Values of mean nearest-neighbour distance, electron affinity and band gap are given for 8 films that contain bromine. All were obtained from LDA calculations performed with VASP.

| crystal | crystal structure | film | mean nearest-neighbour distance (Å) | electron affinity (eV) | band gap (eV) |
|---|---|---|---|---|---|
| BaSrCuBrO2(11-20) | R3m | 4.1 Å | 2.15 | 1.76 | 1.560 |
| Si3Br(0001) | – | 10 Å, H-capped, Br at the surface | 2.28 | 4.75 | 0.534 |
| Na4Br2O(001) | I4/mmm | 21.8 Å | 2.41 | 2.37 | 2.116 |
| Li5Br2Cl3(11-20) | R-3m | 5.4 Å | 2.46 | 2.13 | 4.125 |
| MgSn2Br6(10-10) | P-31m | 12.2 Å | 2.68 | 4.14 | 1.954 |
| CsPbBr3(010) | Pnma | 6.7 Å | 2.95 | 2.72 | 3.246 |
| K2BrCl(10-10) | R-3m | 6.4 Å | 2.96 | 1.84 | 3.588 |
| RbBr(110) | CsCl type | 5.6 Å | 3.38 | 1.79 | 3.702 |

- The table shows a tendency for the mean nearest-neighbour distance to rise with the band gap.
- Li5Br2Cl3(11-20) departs from this tendency: its band gap is larger than that of CsPbBr3(010) (4.125 eV against 3.246 eV), yet its mean nearest-neighbour distance is smaller (2.46 Å against 2.95 Å).
- RbBr(110) has the largest mean nearest-neighbour distance in the table, 3.38 Å. The smallest value, 2.15 Å, belongs to BaSrCuBrO2(11-20).